Computed electron affinity and band gap for films that contain indium

I ran AM05 calculations in SIESTA for 12 films that contain indium, and the table below gives the electron affinity and band gap that came out of them. The crystal structures themselves had been relaxed beforehand with PBEsol.

| crystal | crystal structure | film | electron affinity (eV) | band gap (eV) |
|---|---|---|---|---|
| InHO2(100) | Pmn2_1 | 6.6 Å | 4.9 | 1.7 |
| In5BiSb4(100) | Imm2 | 9.3 Å | 3.6 | 0.8 |
| AlGaIn3P5(010) | Cm | 8.1 Å | 3.9 | 1.3 |
| GaInSbAs(11-20) | P3m1 | 6.4 Å | 4.3 | 0.4 |
| Ga3In2As5(100) | C2 | 18.5 Å | 3.6 | 1.0 |
| AlInP2(11-20) | R3m | 6.0 Å | 4.7 | 0.5 |
| ScInN2(11-20) | P3m1 | 7.1 Å | 2.9 | 1.5 |
| In2AsN(11-20) | P3m1 | 3.9 Å | 3.4 | 1.6 |
| InAgGe2O6(11-20) | R-3 | 10.4 Å | 5.5 | 1.3 |
| In3SbP2(010) | Imm2 | 19.4 Å | 4.0 | 0.5 |
| In2O3(0001) | R-3c | 7.3 Å | 5.0 | 1.7 |
| In6SbAs3P2(10-10) | P31m | 19.3 Å | 4.0 | 0.7 |

Averaged over the 4 crystals that contain antimony, the band gap is 0.6 eV, compared with 1.3 eV for the rest. Sorting the table by electron affinity does not bring the band gap into any recognisable order.